**Films that contain vanadium: density of states near the Fermi level, work function, surface energy and mean nearest-neighbour distance**

Listed here are density of states near the Fermi level, work function, surface energy and mean nearest-neighbour distance for 16 films that contain vanadium. They were obtained from calculations with the unnamed code at the PBEsol level.

| crystal | crystal structure | film | DOS within 0.2 eV of the Fermi level (states/eV per atom) | work function (eV) | surface energy (J/m²) | mean nearest-neighbour distance (Å) |
|---|---|---|---|---|---|---|
| ZrV2CN2(11-20) | P3m1 | 9.1 Å | 0.5 | 3.456 | 2.320 | 1.9728 |
| ZrVC2(10-10) | R-3m | 3.6 Å | 0.4 | 3.327 | 2.840 | 2.0503 |
| VMo4Si2Ge(101) | I4/mcm | 8.6 Å | 0.8 | 4.404 | 2.384 | 2.5108 |
| HfVO4(001) | P2_1/c | 15.3 Å | 0.4 | 4.248 | 1.080 | 1.8945 |
| VCo2WSi2(010) | Pmc2_1 | 6.8 Å | 1.1 | 4.563 | 3.177 | 2.3155 |
| V8Pt(101) | I4/mmm | 8.6 Å | 1.2 | 3.813 | 2.962 | 2.4438 |
| VGaC2(11-20) | P3m1 | 8.4 Å | 0.4 | 4.209 | 1.516 | 1.8687 |
| VIr3(100) | I4/mmm | 9.5 Å | 1.0 | 5.067 | 3.481 | 2.5831 |
| V3Al2WC2(11-20) | P3m1 | 7.3 Å | 0.7 | 3.974 | 3.108 | 2.1346 |
| TaVC2(10-10) | R-3m | 4.4 Å | 0.7 | 4.127 | 3.935 | 2.0150 |
| VSi2(11-20) | P6_222 | 9.8 Å | 0.7 | 4.365 | 2.514 | 2.4539 |
| NbVC2(11-20) | P-6m2 | 5.9 Å | 0.6 | 3.723 | 2.658 | 1.9902 |
| V8Au(101) | I4/mmm | 8.7 Å | 1.4 | 3.805 | 2.777 | 2.4150 |
| HfVN2(11-20) | P-6m2 | 7.1 Å | 0.6 | 2.921 | 1.665 | 1.9919 |
| Sr2VO4(001) | I4/mmm | 12.6 Å | 0.4 | 1.841 | 0.681 | 2.0960 |
| VInO3(001) | Pnma | 10.4 Å | 0.4 | 3.929 | 0.914 | 1.9584 |

The largest mean nearest-neighbour distance in the table belongs to VIr3(100) (2.5831 Å), the smallest to VGaC2(11-20) (1.8687 Å). There is a tendency for the density of states near the Fermi level to be higher in crystals whose mean nearest-neighbour distance is larger, with some exceptions. A counterexample is Sr2VO4(001) against NbVC2(11-20): its mean nearest-neighbour distance is larger (2.0960 Å against 1.9902 Å), but its density of states near the Fermi level of 0.4 states/eV per atom is lower than the 0.6 states/eV per atom of NbVC2(11-20). V8Pt(101) and VSi2(11-20) have nearly the same mean nearest-neighbour distance (2.4438 Å and 2.4539 Å) but clearly different densities of states near the Fermi level (1.2 states/eV per atom and 0.7 states/eV per atom).